Elastic constant C12, shear modulus and mean nearest-neighbour distance for crystals with the antifluorite structure

The table lists elastic constant C12, shear modulus and mean nearest-neighbour distance for 8 crystals with the antifluorite structure, calculated with r2SCAN+D3(BJ) in GPAW.

| crystal | C12 (GPa) | shear modulus (GPa) | mean nearest-neighbour distance (Å) |
|---|---|---|---|
| Mg2Sn | 28 | 36.3 | 2.908 |
| Mg2Pb | 26 | 33.1 | 2.935 |
| Li2S | 21 | 36.2 | 2.450 |
| Li2Se | 19 | 29.3 | 2.575 |
| Li2Te | 17 | 20.5 | 2.799 |
| Rb2S | 12 | 7.7 | 3.339 |
| Rb2Se | 11 | 6.5 | 3.458 |
| Rb2Te | 10 | 5.4 | 3.673 |

In most cases, the higher the shear modulus, the smaller the mean nearest-neighbour distance. The tendency does not hold for Mg2Sn and Li2Se. Although the shear modulus of Mg2Sn (36.3 GPa) is higher than that of Li2Se (29.3 GPa), its mean nearest-neighbour distance (2.908 Å) is larger than that of Li2Se (2.575 Å). Mean nearest-neighbour distance: maximum 3.673 Å (Rb2Te), minimum 2.450 Å (Li2S). With only one element changing down its group, the mean nearest-neighbour distance grows at each step (Li2S 2.450 Å, Li2Se 2.575 Å, Li2Te 2.799 Å).